# Computed mean nearest-neighbour distance and formation energy of crystals of space group I422 that contain tellurium

We computed mean nearest-neighbour distance and formation energy with PBEsol in GPAW for 6 crystals of space group I422 that contain tellurium, and the table gives the results.

| crystal | mean nearest-neighbour distance (Å) | formation energy (eV/atom) |
|---|---|---|
| NaCuB2Te4 | 2.4532 | 0.20 |
| NaAuB2Te4 | 2.4538 | 0.16 |
| NaAgB2Te4 | 2.4614 | 0.10 |
| GaIn3Te4 | 2.9780 | −0.22 |
| Zr2WMoTe16 | 2.8330 | −0.34 |
| NaLiIn2Te4 | 2.9667 | −0.52 |

At one end of the mean nearest-neighbour distance range we find GaIn3Te4 with 2.9780 Å, and at the other end NaCuB2Te4 with 2.4532 Å. If you compare crystals two at a time, the one with the higher formation energy mostly has the smaller mean nearest-neighbour distance. The tendency does not hold for GaIn3Te4 compared with Zr2WMoTe16. Although the formation energy of GaIn3Te4 is higher, at −0.22 eV/atom against −0.34 eV/atom, its mean nearest-neighbour distance of 2.9780 Å is larger than the 2.8330 Å of Zr2WMoTe16. In the series NaCuB2Te4 2.4532 Å, NaAgB2Te4 2.4614 Å, NaAuB2Te4 2.4538 Å, only one element changes, moving down its group, but the mean nearest-neighbour distance does not change in one direction throughout.